**Crystals of two elements with their computed density, Fermi velocity, volume per atom and density of states near the Fermi level**

For 7 crystals of two elements, the table gives the density, Fermi velocity, volume per atom and density of states near the Fermi level. These are calculated values, obtained with revTPSS in VASP 6.6.1.

| crystal | density (g/cm³) | mean Fermi velocity (×10⁵ m/s) | volume per atom (Å³) | DOS within 0.2 eV of the Fermi level (states/eV per atom) |
|---|---|---|---|---|
| Al3Rh (Cu3Au type) | 5.36 | 6.127 | 14.23 | 0.31 |
| MnAg3 (Cu3Au type) | 9.56 | 6.537 | 16.44 | 0.51 |
| PdTe2 (CdI2 type) | 8.23 | 6.560 | 24.32 | 0.47 |
| LaO (rock salt) | 7.63 | 7.406 | 16.85 | 0.48 |
| LiPd (WC type) | 6.91 | 7.444 | 13.62 | 0.33 |
| W3Mo (P2/m) | 17.06 | 7.583 | 15.75 | 0.46 |
| BAs (rock salt) | 5.98 | 12.687 | 11.91 | 0.38 |

Crystals with a higher density of states near the Fermi level tend to have a higher density as well, though the trend has exceptions. There are exceptions, LaO among them. Its density of states near the Fermi level (0.48 states/eV per atom) is higher than that of W3Mo (0.46 states/eV per atom), while its density (7.63 g/cm³) is lower than that of W3Mo (17.06 g/cm³).